Mean nearest-neighbour distance and work function calculated for films with (0001) faces

The following table contains calculated values of mean nearest-neighbour distance and work function for 10 films with (0001) faces. The calculations were carried out in CP2K with PBEsol.

```
crystal          crystal structure                     film  mean nearest-neighbour distance (Å)  work function (eV)
BaPb3(0001)                      –  14 Å, Pb at the surface                                3.450               3.219
Ti(0001)                    P6/mmm                   10.4 Å                                2.682               3.423
Ba5Pb9Sb6(0001)                  –  14 Å, Sb at the surface                                3.357               3.514
In2Ag2Sn(0001)                   –  12 Å, Sn at the surface                                2.847               4.022
In3Ag2(0001)                     –  12 Å, In at the surface                                2.878               4.107
NbSi2(0001)                      –   9 Å, Nb at the surface                                2.574               4.218
In2Ag2Sb(0001)                   –  12 Å, Sb at the surface                                2.848               4.240
TaVGe4(0001)                     –    9 Å, V at the surface                                2.581               4.654
Rh2S3(0001)                   R-3c                    5.3 Å                                2.225               5.106
Ru(0001)                       hcp                   17.2 Å                                2.612               5.193
```

- Of all crystals in the table, BaPb3(0001) has the largest mean nearest-neighbour distance, 3.450 Å, while Rh2S3(0001) has the smallest mean nearest-neighbour distance, 2.225 Å.
- A larger mean nearest-neighbour distance mostly goes with a smaller work function in this table, but not in every case.
- The trend does not hold everywhere. Compared with Ti(0001), In3Ag2(0001) has a larger mean nearest-neighbour distance (2.878 Å against 2.682 Å), but its work function is larger (4.107 eV against 3.423 eV).
- NbSi2(0001) and Ru(0001) have nearly the same mean nearest-neighbour distance, 2.574 Å and 2.612 Å, but clearly different values of work function: 4.218 eV for NbSi2(0001) and 5.193 eV for Ru(0001).